### Calculated minimum optical phonon frequency and density of crystals of space group Pmmn

Calculations with PET-MAD-S 1.6, carried out in UPET 0.3.1, yielded the minimum optical phonon frequency and density of the 11 crystals of space group Pmmn shown in the table. No calculation is involved in the mean atomic mass, which is given by the formula of each crystal.

| crystal | mean atomic mass (u) | min. optical phonon at Γ (cm⁻¹) | density (g/cm³) |
|---|---|---|---|
| CaCdF4 | 38.1 | 94.8 | 4.78 |
| TiV | 49.4 | 69.1 | 5.43 |
| Zr2SiC | 55.6 | 89.5 | 5.72 |
| NiSi | 43.4 | 181.5 | 6.35 |
| ScInN2 | 46.9 | 120.9 | 6.54 |
| Ag2BrF | 78.7 | -29.4 | 6.76 |
| RuC2 | 41.7 | 110.5 | 7.32 |
| RuB2 | 40.9 | 133.5 | 7.58 |
| HfTiC2 | 62.6 | 128.8 | 9.12 |
| Hf2SiC | 99.3 | 35.2 | 10.58 |
| Ta2SiC | 100.5 | -89.6 | 12.09 |

The highest minimum optical phonon frequency in the table is found for NiSi (181.5 cm⁻¹), the lowest for Ta2SiC (-89.6 cm⁻¹). A general tendency is observed for the minimum optical phonon frequency to fall as the mean atomic mass rises. The tendency is not followed by NiSi and CaCdF4. Although the mean atomic mass of NiSi is higher (43.4 u against 38.1 u), its minimum optical phonon frequency is higher than that of CaCdF4 (181.5 cm⁻¹ against 94.8 cm⁻¹). Nearly equal mean atomic mass (99.3 u for Hf2SiC, 100.5 u for Ta2SiC) does not imply similar minimum optical phonon frequency here, as the values of 35.2 cm⁻¹ and -89.6 cm⁻¹ show. Imaginary phonon frequencies are listed in the table as negative values. Their presence shows that the structure is not stable in the given form.